Point defects in crystals that contain zinc compared by density of states near the Fermi level and defect formation energy

The table lists the density of states near the Fermi level and defect formation energy of 13 point defects in crystals that contain zinc, all calculated with PBEsol in VASP.

| crystal | crystal structure | defect | DOS within 0.4 eV of the Fermi level (states/eV per atom) | defect formation energy (eV) |
|---|---|---|---|---|
| ZnCuS2 | P3m1 | Zn-on-Cu antisite, +2% biaxial strain in the (0001) plane, cell of 36 atoms | 0.469 | −1.3 |
| Ti2ZnPd | P4/mmm | Zn-on-Ti antisite, +2% biaxial strain in the (001) plane, cell of 32 atoms | 1.072 | 0.1 |
| ZnFe2Ni3 | Pmmm | Zn-on-Ni antisite (next to 8 Fe and 4 Ni), cell of 36 atoms | 0.756 | 0.1 |
| ZrZnNi4 | F-43m | Zn-on-Ni antisite, cell of 24 atoms | 0.687 | 0.4 |
| MnZn | CsCl type | Mn-on-Zn antisite, cell of 32 atoms | 0.675 | 0.7 |
| ZnNi2Cu | Heusler | Ni vacancy, cell of 31 atoms | 0.517 | 1.0 |
| VZn3 | Cu3Au type | Zn-on-V antisite, cell of 32 atoms | 0.498 | 1.1 |
| NaZnSb | P4/nmm | Na interstitial, −1.5% biaxial strain in the (001) plane, cell of 25 atoms | 0.165 | 1.1 |
| ZnSiSbAs | R3m | Si-on-As antisite, cell of 28 atoms | 0.149 | 1.3 |
| ZnPdRuPb | P4mm | Pb-on-Ru antisite, cell of 32 atoms | 0.519 | 1.3 |
| Ti2ZnSn | Pmmm | Ti vacancy, cell of 31 atoms | 0.826 | 1.5 |
| ThZn4 | I4/mmm | C interstitial, −1.5% biaxial strain in the (001) plane, cell of 26 atoms | 0.477 | 1.6 |
| La2ZnPtGe2 | P-6m2 | Pt vacancy, cell of 23 atoms | 0.665 | 2.3 |

The Zn-on-Ti antisite in Ti2ZnPd has the highest density of states near the Fermi level in the table, 1.072 states/eV per atom, and the Si-on-As antisite in ZnSiSbAs has the lowest density of states near the Fermi level, 0.149 states/eV per atom. Across the table, the density of states near the Fermi level and the defect formation energy vary without a clear pattern between them. A similar density of states near the Fermi level does not guarantee a similar defect formation energy: the Zn-on-Cu antisite in ZnCuS2 and the C interstitial in ThZn4 give 0.469 states/eV per atom and 0.477 states/eV per atom, but −1.3 eV and 1.6 eV.

We treat the defects as neutral and take the pure elements as the source and sink of exchanged atoms.